The following table gives minimum direct gaps for 8 crystals of three elements. The values were obtained with G0W0@PBEsol, as implemented in VASP. All calculations start from structures relaxed with PBEsol. Mean atomic masses are obtained from the chemical formula, not from the calculations.

<table>
<tr><th>crystal</th><th>structure</th><th>mean atomic mass (u)</th><th>minimum direct gap (eV)</th></tr>
<tr><td>Cs2SiF6</td><td>Fm-3m</td><td>45.32</td><td>11.1</td></tr>
<tr><td>NaBH4</td><td>P4_2/nmc</td><td>6.31</td><td>9.1</td></tr>
<tr><td>TiSiO4</td><td>P6_3mc</td><td>23.32</td><td>7.2</td></tr>
<tr><td>GaInO3</td><td>R3c</td><td>46.51</td><td>3.2</td></tr>
<tr><td>LiGaO2</td><td>P4/mmm</td><td>27.17</td><td>2.8</td></tr>
<tr><td>CsPbBr3</td><td>cubic perovskite</td><td>115.96</td><td>2.5</td></tr>
<tr><td>K2AuAs</td><td>Cmcm</td><td>87.52</td><td>1.6</td></tr>
<tr><td>Al2SbAs</td><td>P3m1</td><td>62.66</td><td>1.0</td></tr>
</table>

The largest minimum direct gap belongs to Cs2SiF6 (11.1 eV). The smallest belongs to Al2SbAs (1.0 eV). Crystals with a higher mean atomic mass mostly have a smaller minimum direct gap. The tendency fails for Cs2SiF6 and TiSiO4. Although Cs2SiF6 has the higher mean atomic mass, 45.32 u against 23.32 u, its minimum direct gap of 11.1 eV is larger than the 7.2 eV of TiSiO4.